# Calculated distance to the site's neighbours and substitution energy, yttrium-doped crystals

The table below lists the distance to the site's neighbours and substitution energy of 11 yttrium-doped crystals, all calculated with PBEsol in the unnamed plane-wave code.

| crystal | crystal structure | defect | mean distance to neighbours (Å) | substitution energy (eV) |
|---|---|---|---|---|
| ThSiO4 | I4_1/amd | Y-doped, cell of 48 atoms | 2.3718 | 3.35 |
| Ba5Ga5Sn | P-6m2 | Y-doped, cell of 33 atoms | 3.4098 | 0.20 |
| Pt | fcc | Y-doped, cell of 36 atoms | 2.8072 | -3.41 |
| La2O3 | Ia-3 | Y-doped, cell of 40 atoms | 2.3096 | -0.29 |
| KCuH3 | I4/mcm | Y-doped, cell of 40 atoms | 2.4025 | -2.53 |
| Ce2ZrS6 | P-3m1 | Y-doped, cell of 36 atoms | 2.8197 | 0.49 |
| Ta | bcc | Y-doped, cell of 32 atoms | 2.9368 | 1.82 |
| CaSc2O4 | Cmcm | Y-doped, cell of 42 atoms | 2.3241 | -0.52 |
| ZrHfO4 | Pmmn | Y-doped, cell of 48 atoms | 2.2069 | 2.39 |
| IrO2 | P4_2/mnm | Y-doped, cell of 24 atoms | 2.1433 | -5.44 |
| LaAlO3 | R-3c | Y-doped, cell of 40 atoms | 2.6359 | 0.30 |

The largest distance to the site's neighbours in the table was found for Y-doped Ba5Ga5Sn, at 3.4098 Å. The smallest distance to the site's neighbours was that of Y-doped IrO2, at 2.1433 Å. Comparing the distance to the site's neighbours with the substitution energy gave no clear pattern for this set.

Energies of the neutral defects were referenced to the pure elements, with which atoms were exchanged.